Calculated values of mean nearest-neighbour distance and maximum atomic spin moment for films with (111) faces

This table collects calculated values of mean nearest-neighbour distance and maximum atomic spin moment for 8 films with (111) faces. The calculations used PBE as implemented in VASP 6.6.1.

| crystal | crystal structure | film | mean nearest-neighbour distance (Å) | max. spin moment of an atom (μB) |
|---|---|---|---|---|
| Fe3Pd(111) | Cu3Au type | 6.5 Å | 2.58 | 2.8 |
| CoRh(111) | – | 9 Å, Co at the surface | 2.53 | 2.0 |
| Ti4Ta2Ni3(111) | – | 10 Å, Ta at the surface | 2.51 | 0.3 |
| CoRu(111) | – | 8 Å, Ru at the surface | 2.49 | 1.4 |
| Ni(111) | – | 10 Å, Ni at the surface | 2.47 | 0.7 |
| Fe2Co3Ni3(111) | – | 8 Å, Co at the surface | 2.45 | 2.8 |
| Co(111) | – | 14 Å, Co at the surface | 2.45 | 1.7 |
| Fe(111) | bcc | 9.8 Å | 2.40 | 2.8 |

In these data, the maximum atomic spin moment and the mean nearest-neighbour distance appear unrelated.